Here are 13 point defects in crystals that contain oxygen with their gap between filled and empty levels and maximum atomic spin moment, all calculated with PBEsol in CP2K 2026.2. The structures come from an earlier relaxation with r2SCAN, not with the method used here.

| crystal | crystal structure | defect | gap between filled and empty levels (eV) | max. spin moment of an atom (μB) |
|---|---|---|---|---|
| BiFeO3 | R3c | Ga-doped, cell of 40 atoms | 1.020 | 4.0 |
| SiO2 | rutile | Au-doped, cell of 48 atoms | 0.534 | 0.4 |
| BaSrO2 | P-6m2 | P-doped, cell of 36 atoms | 0.494 | 0.7 |
| HfTiO4 | C2/m | 16.7% Bi | 0.256 | 0.3 |
| LuYTa2O8 | C2 | Ta interstitial, cell of 25 atoms | 0.201 | 0.5 |
| MnWO4 | P2/c | W vacancy, cell of 23 atoms | 0.111 | 3.9 |
| Zr2HfTiO8 | I-42m | P-doped, cell of 24 atoms | 0.054 | 0.7 |
| InBiO3 | R3c | Ti-doped, cell of 40 atoms | 0.052 | 0.9 |
| BPO4 | I-4 | Sn-doped, cell of 30 atoms | 0.040 | 0.2 |
| GeO2 | Pbcn | In-doped, cell of 24 atoms | 0.000 | 0.2 |
| Mg4ZnO5 | R-3m | Ag-doped, cell of 40 atoms | 0.000 | 0.4 |
| CaWO4 | I4_1/a | 25% Bi | 0.000 | 0.5 |
| Mn3WO6 | R-3 | Ta-doped, cell of 40 atoms | 0.000 | 4.7 |

I see no clear relation between the gap between filled and empty levels and the maximum atomic spin moment in this table.